## Density and mean nearest-neighbour distance of crystals that contain silver from calculation

This table holds calculated values, not measured ones: the density and mean nearest-neighbour distance of 10 crystals that contain silver, obtained with PET-MAD-S 1.6 in UPET. The column for mean atomic mass needs no calculation. It follows from the formula of each crystal.

```
crystal              structure  density (g/cm³)  mean nearest-neighbour distance (Å)  mean atomic mass (u)
AlAgTe2                  I-42d            5.275                               2.6743                 97.51
KSc2AgTe4                 P2/m            5.206                               2.9901                 93.41
TaAgO3        cubic perovskite            9.047                               2.1408                 67.36
Ca6Ag6SbAsP4               P-6            5.307                               2.7996                 67.13
ZnAgSi                   P-6m2            6.789                               2.5720                 67.11
GaCd2AgS4               Pmn2_1            4.699                               2.3803                 66.33
AgGaS2                     R3m            5.279                               2.4406                 60.43
Ti2AlAg                   P3m1            5.659                               2.8051                 57.65
LiAg                      R-3m            5.943                               2.7842                 57.41
Mg2AlAgS4                  I-4            2.942                               2.3497                 38.96
```

The density ranges from 2.942 g/cm³ for Mg2AlAgS4 to 9.047 g/cm³ for TaAgO3. In this table I see no clear relation between the mean atomic mass and the density. If I take the 3 crystals that contain sulfur, their densities average 4.307 g/cm³. For the rest of the table the average is 6.175 g/cm³. A similar mean atomic mass does not guarantee a similar density. TaAgO3 has 67.36 u and Ca6Ag6SbAsP4 has 67.13 u, but their densities are 9.047 g/cm³ and 5.307 g/cm³. Not all of these crystals are known to be makeable, and calculations of this kind cannot settle that. Some exist only on paper.